## Table of density of states near the Fermi level, defect formation energy and outward shift of the neighbours for point defects in crystals that contain molybdenum

Listed here are 10 point defects in crystals that contain molybdenum with their density of states near the Fermi level, defect formation energy and outward shift of the neighbours, calculated at the r2SCAN+rVV10 level using the unnamed plane-wave code.

| crystal | crystal structure | defect | DOS within 0.4 eV of the Fermi level (states/eV per atom) | defect formation energy (eV) | mean outward shift of neighbours (Å) |
|---|---|---|---|---|---|
| NbMoN2 | P-6m2 | Mo vacancy, cell of 35 atoms | 0.193 | -0.4 | 0.1 |
| TaWMo2S8 | Pmm2 | W-on-S antisite (next to 1 Mo and 2 W), cell of 24 atoms | 0.212 | 5.1 | -0.2 |
| WMo7N8 | Pmm2 | Mo vacancy (site 5 of 5), cell of 31 atoms | 0.367 | 0.1 | 0.0 |
| MoP | WC type | Mo vacancy, cell of 35 atoms | 0.378 | 1.0 | 0.0 |
| TaMoSe4 | Cm | Mo vacancy, cell of 35 atoms | 0.385 | 4.3 | -0.2 |
| ZrMoSe4 | P-6m2 | Zr-on-Mo antisite, cell of 24 atoms | 0.388 | -1.7 | 0.1 |
| ReMo3Te8 | Pmm2 | Mo vacancy (site 3 of 3), cell of 23 atoms | 0.437 | 3.2 | -0.1 |
| ZrMoTe4 | P2_1/m | Zr vacancy, cell of 23 atoms | 0.471 | 4.7 | -0.1 |
| WMoC | P2_12_12 | W vacancy, cell of 23 atoms | 0.474 | 2.3 | -0.1 |
| TiMo8 | I4/mmm | Ti-on-Mo antisite (next to 6 Mo and 2 Ti), cell of 27 atoms | 0.578 | -0.3 | 0.0 |

The defect formation energy ranges from -1.7 eV for the Zr-on-Mo antisite in ZrMoSe4 to 5.1 eV for the W-on-S antisite in TaWMo2S8. Crystals with a larger outward shift of the neighbours mostly have a lower defect formation energy. Compared with the Mo vacancy in TaMoSe4, the Zr vacancy in ZrMoTe4 has a larger outward shift of the neighbours, -0.1 Å against -0.2 Å. Its defect formation energy, however, is higher: 4.7 eV for the Zr vacancy in ZrMoTe4 and 4.3 eV for the Mo vacancy in TaMoSe4. Each defect is neutral, and its energy is stated for atoms exchanged with the pure elements.